For 9 crystals of three elements, the table gives the formation energy, volume per atom and density calculated with SevenNet-0+D3(BJ) in SevenNet. The mean atomic mass is not a calculated result but follows from the formula.

\begin{tabular}{lrrrr}
\hline
crystal & formation energy (eV/atom) & mean atomic mass (u) & volume per atom (Å³) & density (g/cm³) \\
\hline
SiGeO4 (Pnc2) & -2.1967 & 27 & 8.5 & 5.37 \\
Hf2TiO6 (P-3m1) & -3.3644 & 56 & 10.2 & 9.03 \\
LuNbO4 (P-4m2) & -3.0463 & 55 & 10.9 & 8.40 \\
ZrNF (half-Heusler) & -2.2948 & 41 & 11.7 & 5.87 \\
MgZn3O4 (Cm) & -1.7966 & 36 & 12.1 & 4.88 \\
Ce3ZrO8 (P4/mmm) & -3.4926 & 53 & 12.8 & 6.92 \\
LiNbS3 (R3c) & -1.0315 & 39 & 18.8 & 3.45 \\
K2HgF4 (I4/mmm) & -2.2020 & 51 & 19.9 & 4.23 \\
Bi5SbTe6 (P3m1) & -0.1943 & 161 & 33.2 & 8.05 \\
\hline
\end{tabular}

Density ranges from 3.45 g/cm³ for LiNbS3 to 9.03 g/cm³ for Hf2TiO6. Crystals with a higher mean atomic mass mostly have a higher density as well. LiNbS3 and SiGeO4 go against this tendency. The mean atomic mass of LiNbS3 is higher (39 u against 27 u), but its density is lower (3.45 g/cm³ against 5.37 g/cm³). Density is the mean atomic mass divided by the volume per atom. For LiNbS3, a volume per atom of 18.8 Å³ against 8.5 Å³ for SiGeO4 more than offsets its heavier atoms, which is why LiNbS3 is the less dense crystal.